Silicon vacancies: gap between filled and empty levels and maximum atomic spin moment

The table below gives the calculated gap between filled and empty levels and maximum atomic spin moment of 13 silicon vacancies, obtained with HSE06@PBE in GPAW 26.7.0. All structures were relaxed with PBE before these calculations.

| crystal | crystal structure | defect | gap between filled and empty levels (eV) | max. spin moment of an atom (μB) |
|---|---|---|---|---|
| Si3Ge3N8 | Pm | Si vacancy (site 2 of 3), cell of 41 atoms | 1.114 | 0.33 |
| Si2N2O | Cmc2_1 | Si vacancy, cell of 29 atoms | 1.261 | 0.37 |
| Ge2SiN4 | I-42d | Si vacancy, cell of 27 atoms | 1.332 | 0.26 |
| Al2SiO5 | P-1 | Si vacancy (site 2 of 2), cell of 31 atoms | 1.592 | 0.53 |
| SiO2 | P4_12_12 | Si vacancy, cell of 23 atoms | 1.752 | 0.56 |
| SiGeN2O | Cm | Si vacancy, cell of 29 atoms | 1.789 | 0.39 |
| In2Si2O7 | C2/m | Si vacancy, cell of 32 atoms | 1.978 | 0.62 |
| Zn2SiO4 | I-42d | Si vacancy, cell of 27 atoms | 1.987 | 0.48 |
| SiGeO4 | P2_1 | Si vacancy, cell of 23 atoms | 2.016 | 0.57 |
| Si3GeO8 | C2 | Si vacancy (site 2 of 2), cell of 23 atoms | 2.075 | 0.58 |
| LuTaSi2O8 | I-4 | Si vacancy (site 1 of 2), cell of 23 atoms | 2.420 | 0.44 |
| Lu2TaNbSi4O16 | P-4m2 | Si vacancy (site 1 of 3), cell of 23 atoms | 2.561 | 0.63 |
| SnSiO4 | C222_1 | Si vacancy, cell of 23 atoms | 2.900 | 0.64 |

The maximum atomic spin moment generally follows the gap between filled and empty levels: where one is larger, the other is usually larger. Compare the Si vacancy in LuTaSi2O8 and the Si vacancy in In2Si2O7: 2.420 eV against 1.978 eV for the gap between filled and empty levels, but 0.44 μB against 0.62 μB for the maximum atomic spin moment, so the maximum atomic spin moment of the Si vacancy in LuTaSi2O8 is smaller despite its larger gap between filled and empty levels. At the top end, the Si vacancy in SnSiO4 reaches a maximum atomic spin moment of 0.64 μB, and at the bottom end the Si vacancy in Ge2SiN4 has 0.26 μB.